**Results for crystals that contain tantalum: volume per atom and density of states near the Fermi level**

The following table gives the volume per atom and density of states near the Fermi level for 17 crystals that contain tantalum. The values are results of BLYP calculations run in SIESTA 5.4.2. The column for mean atomic mass requires no calculation, since it is determined by the chemical formula.

\begin{tabular}{lrrrr}
\hline
crystal & structure & volume per atom (Å³) & mean atomic mass (u) & DOS within 0.2 eV of the Fermi level (states/eV per atom) \\
\hline
Ta2Ag & CdI2 type & 18.900 & 156.6 & 0.73 \\
Ta3Ga & Pm-3n & 18.082 & 153.1 & 1.48 \\
Ta2Rh & I4/mcm & 17.835 & 154.9 & 0.82 \\
TaAl3 & Imm2 & 17.186 & 65.5 & 0.40 \\
TaPb2BiO6 & P4/mmm & 16.469 & 90.0 & 0.13 \\
Sr2TaBiO6 & P4/mmm & 16.284 & 66.1 & 0.08 \\
Ca2TaBiO6 & P4/mmm & 15.834 & 56.6 & 0.08 \\
TaIr3 & Cu3Au type & 15.709 & 189.4 & 0.41 \\
Ta2Ru3MoSi3 & Amm2 & 15.311 & 93.9 & 0.77 \\
Ta6CN2 & P-31m & 14.073 & 125.1 & 0.34 \\
Ta6CN2 & P312 & 14.046 & 125.1 & 0.32 \\
TaC & WC type & 12.024 & 96.5 & 0.85 \\
TaNb3C2N2 & Pmm2 & 11.728 & 64.0 & 0.59 \\
TaC & rock salt & 11.597 & 96.5 & 0.33 \\
TaWC2 & P-6m2 & 11.448 & 97.2 & 0.45 \\
TaMoN2 & P-6m2 & 10.978 & 76.2 & 0.45 \\
TaW3N4 & Amm2 & 10.912 & 98.6 & 0.50 \\
\hline
\end{tabular}

For the crystals considered here, the mean atomic mass and the volume per atom vary largely independently of each other. Averaged over the 6 crystals that contain carbon, the volume per atom is 12.486 Å³. The average for the other crystals is 15.773 Å³. Among the entries, Ta2Ag has the largest volume per atom, at 18.900 Å³, and TaW3N4 has the smallest volume per atom, at 10.912 Å³. With BLYP, calculated volumes are usually a little too large. The densities are correspondingly slightly low.